The table below lists the outward shift of the neighbours and defect formation energy of 10 point defects in crystals that contain tin, all calculated with PET-OMat-S in UPET.

| crystal | crystal structure | defect | mean outward shift of neighbours (Å) | defect formation energy (eV) |
|---|---|---|---|---|
| Si2GeSnC2 | P3m1 | Ge vacancy, cell of 23 atoms | -0.345 | 0.9 |
| Si7Sn | I-42m | Si vacancy (site 2 of 3), cell of 31 atoms | -0.283 | 2.7 |
| SnSeS | – | Sn vacancy (next to 2 S and 4 Se), sheet, cell of 26 atoms | -0.103 | 3.5 |
| Si4Ge3Sn | P3m1 | Si vacancy (next to 3 Ge and 1 Si), cell of 31 atoms | -0.098 | 2.5 |
| Si5Ge4Sn3C4 | P3m1 | C vacancy (site 1 of 4), cell of 47 atoms | -0.094 | -0.1 |
| SnSb2Te4 | – | Sn vacancy, sheet, cell of 27 atoms | -0.074 | 0.8 |
| Si2Ge5Sn | R3m | Si-on-Ge antisite (site 4 of 5), cell of 32 atoms | -0.039 | 0.1 |
| Ge2Sn | P-3m1 | Sn-on-Ge antisite (next to 4 Ge), cell of 24 atoms | 0.113 | -0.2 |
| SiGeSn2O8 | P2 | Sn-on-Ge antisite, cell of 48 atoms | 0.117 | 0.5 |
| Si3Sn | C2/m | Sn-on-Si antisite (site 2 of 3), cell of 32 atoms | 0.160 | -0.4 |

The Sn-on-Si antisite in Si3Sn tops the list for outward shift of the neighbours with 0.160 Å, while the Ge vacancy in Si2GeSnC2 comes last with -0.345 Å. As a rule, the defect formation energy falls as the outward shift of the neighbours rises in this table. Not every pair fits. With an outward shift of the neighbours of -0.103 Å, the Sn vacancy in SnSeS is ahead of the Ge vacancy in Si2GeSnC2 at -0.345 Å, but its defect formation energy of 3.5 eV is higher than the 0.9 eV of the Ge vacancy in Si2GeSnC2. The comparison of the Sn-on-Ge antisite in SiGeSn2O8 with the C vacancy in Si5Ge4Sn3C4 runs against the trend as well. Although the Sn-on-Ge antisite in SiGeSn2O8 has the larger outward shift of the neighbours (0.117 Å versus -0.094 Å), the defect formation energy of the Sn-on-Ge antisite in SiGeSn2O8, at 0.5 eV, is higher than the -0.1 eV found for the C vacancy in Si5Ge4Sn3C4. The defects are taken as neutral, with energies for atoms exchanged with the pure elements.